Results for films with (010) faces: surface energy and work function

Below you will find surface energy and work function of 14 films with (010) faces. The numbers come from r2SCAN calculations run in VASP.

```json
[
  {"crystal": "Zr3Ru2MoSi3(010)", "crystal structure": "Amm2", "film": "17.7 Å", "surface energy (J/m²)": 2.63, "work function (eV)": 3.93},
  {"crystal": "TiPtGe2(010)", "crystal structure": "Pmc2_1", "film": "19.3 Å", "surface energy (J/m²)": 1.41, "work function (eV)": 4.84},
  {"crystal": "RuSb2(010)", "crystal structure": "Pnnm", "film": "10.0 Å", "surface energy (J/m²)": 1.20, "work function (eV)": 4.74},
  {"crystal": "ThReB4(010)", "crystal structure": "Cmmm", "film": "9.5 Å", "surface energy (J/m²)": 2.38, "work function (eV)": 3.12},
  {"crystal": "PdPtSi2(010)", "crystal structure": "Pmc2_1", "film": "12.0 Å", "surface energy (J/m²)": 2.09, "work function (eV)": 4.81},
  {"crystal": "Nb2AsP(010)", "crystal structure": "Imm2", "film": "11.9 Å", "surface energy (J/m²)": 2.63, "work function (eV)": 4.59},
  {"crystal": "AgW3(010)", "crystal structure": "Immm", "film": "6.6 Å", "surface energy (J/m²)": 2.71, "work function (eV)": 5.03},
  {"crystal": "TaNbN2(010)", "crystal structure": "Pmm2", "film": "13.2 Å", "surface energy (J/m²)": 3.32, "work function (eV)": 4.37},
  {"crystal": "SiSn2Pb(010)", "crystal structure": "P2_1/m", "film": "6.7 Å", "surface energy (J/m²)": 0.65, "work function (eV)": 4.62},
  {"crystal": "HfCoNiSi2(010)", "crystal structure": "C2/m", "film": "7.4 Å", "surface energy (J/m²)": 2.59, "work function (eV)": 4.69},
  {"crystal": "TaWMo(010)", "crystal structure": "Amm2", "film": "4.5 Å", "surface energy (J/m²)": 3.08, "work function (eV)": 4.61},
  {"crystal": "WP2(010)", "crystal structure": "C2/m", "film": "4.7 Å", "surface energy (J/m²)": 1.93, "work function (eV)": 4.99},
  {"crystal": "TiCoSi4(010)", "crystal structure": "Amm2", "film": "6.9 Å", "surface energy (J/m²)": 1.29, "work function (eV)": 4.64},
  {"crystal": "TaNb3O8(010)", "crystal structure": "Cmmm", "film": "10.4 Å", "surface energy (J/m²)": 1.10, "work function (eV)": 3.73}
]
```

Knowing the work function of a crystal here tells you little about its surface energy.